Films that contain nitrogen compared by mean nearest-neighbour distance and density of states at the Fermi level

Here we have 6 films that contain nitrogen. For each one, the mean nearest-neighbour distance and density of states at the Fermi level were calculated with r2SCAN in the unnamed code.

| crystal | crystal structure | film | mean nearest-neighbour distance (Å) | DOS at the Fermi level (states/eV per atom) |
|---|---|---|---|---|
| Ti2N(101) | I4_1/amd | 11.2 Å | 2.01 | 0.7 |
| TiN(110) | rock salt | 7.4 Å | 2.02 | 0.4 |
| ZrTi2N3(010) | Immm | 8.8 Å | 2.09 | 0.4 |
| WN(11-20) | WC type | 7.2 Å | 2.13 | 0.5 |
| Zr2CN(110) | P4/mmm | 6.9 Å | 2.26 | 0.3 |
| Ca2InN(001) | Cmcm | 7.5 Å | 2.49 | 0.6 |

In the table, Ti2N(101) has the highest density of states at the Fermi level. That value is 0.7 states/eV per atom. At the other end sits Zr2CN(110), with 0.3 states/eV per atom. Now compare the density of states at the Fermi level with the mean nearest-neighbour distance. In this table there is no clear relation between them.